Minimum direct gap and mean nearest-neighbour distance of crystals of space group I4/mcm

This section treats 11 crystals of space group I4/mcm. The table gives their minimum direct gap and mean nearest-neighbour distance, each computed with PBEsol in the unnamed code.

```
crystal,minimum direct gap (eV),mean nearest-neighbour distance (Å)
InTlS2,0.7,2.70
NaInTe2,0.7,2.99
LuTlTe2,0.9,3.07
ScTlTe2,0.9,2.99
KInTe2,1.1,3.03
RbInTe2,1.3,3.04
KLuTe2,1.5,3.09
RbLuTe2,1.6,3.12
CsInS2,2.1,2.74
SrZrO3,3.7,2.18
SrHfO3,4.1,2.17
```

Knowing the mean nearest-neighbour distance of a crystal in this table tells little about its minimum direct gap. For the mean nearest-neighbour distance, RbLuTe2 marks the upper end of the table at 3.12 Å, and SrHfO3 marks the lower end at 2.17 Å. We see a steady rise in the mean nearest-neighbour distance when a single element moves down its group: NaInTe2 2.99 Å, KInTe2 3.03 Å, RbInTe2 3.04 Å.